# Computed values of band gaps in crystals of space group I-42m

Quantum ESPRESSO was used with PBE to calculate band gaps. The calculations cover 9 crystals of space group I-42m. The table below gives the results. The column for mean atomic mass does not come from the calculations. It is derived from the formula of each crystal.

| crystal | band gap (eV) | mean atomic mass (u) |
|---|---|---|
| HfAu4S4 | 0.00 | 122 |
| HfAg4S4 | 1.05 | 82 |
| Mo3P | 0.00 | 80 |
| HfCu4S4 | 1.42 | 62 |
| CaTi2PbO6 | 1.93 | 44 |
| Zr3SnO8 | 3.59 | 43 |
| Zr3TiO8 | 3.40 | 37 |
| Al2GaInN4 | 1.81 | 37 |
| Al2GaBN4 | 3.11 | 24 |

The series HfCu4S4 1.42 eV, HfAg4S4 1.05 eV, HfAu4S4 0.00 eV replaces one element by the next one down its group. Each step lowers the band gap. In this table, a higher mean atomic mass tends to go with a smaller band gap. The tendency has exceptions. Zr3SnO8 and Al2GaBN4 are an example of an exception. Although the mean atomic mass of Zr3SnO8 is higher, at 43 u against 24 u, its band gap is larger, at 3.59 eV against 3.11 eV. The mean band gap is 2.97 eV for the 3 crystals that contain oxygen and 1.23 eV for all others. The results say nothing about whether every crystal can be made. Some of these crystals exist only on paper.